Table of distance to the site's neighbours and maximum gap near the Fermi level for point defects in crystals that contain germanium

Using the unnamed code and PBEsol, we calculated the distance to the site's neighbours and maximum gap near the Fermi level of 8 point defects in crystals that contain germanium, and the table that follows lists them for each crystal.

```
crystal    crystal structure                             defect  mean distance to neighbours (Å)  max. gap near the Fermi level (eV)
GeSe                       –  Sb-doped, sheet, cell of 32 atoms                            2.812                                 0.6
Hg2SiGeP4                I-4         Te-doped, cell of 40 atoms                            2.752                                 0.5
CdGeP2                 I-42d         Cl-doped, cell of 32 atoms                            2.740                                 0.6
Si7Ge                     Cm                           1.59% Al                            2.425                                 0.4
InGeTe3                    –                     16.7% P, sheet                            2.276                                 0.6
Mg2SiGeN4               P2_1         Al-doped, cell of 32 atoms                            1.926                                 3.1
Ge3N4                 P6_3/m                            12.5% O                            1.906                                 1.0
ZrHfGe2O8                I-4         Al-doped, cell of 24 atoms                            1.802                                 4.0
```

If you plot the maximum gap near the Fermi level against the distance to the site's neighbours, most points follow a falling trend, so a larger distance to the site's neighbours usually means a smaller maximum gap near the Fermi level. Not every pair follows the trend. Compare Sb-doped GeSe and Si7Ge with 1.59% Al: the distance to the site's neighbours is 2.812 Å for Sb-doped GeSe and 2.425 Å for Si7Ge with 1.59% Al, while the maximum gap near the Fermi level is 0.6 eV and 0.4 eV, so here the maximum gap near the Fermi level is larger for the crystal whose distance to the site's neighbours is larger. With distances to the site's neighbours of 1.926 Å and 1.906 Å, Al-doped Mg2SiGeN4 and Ge3N4 with 12.5% O are practically alike in this respect, but their maximum gaps near the Fermi level of 3.1 eV and 1.0 eV are clearly apart.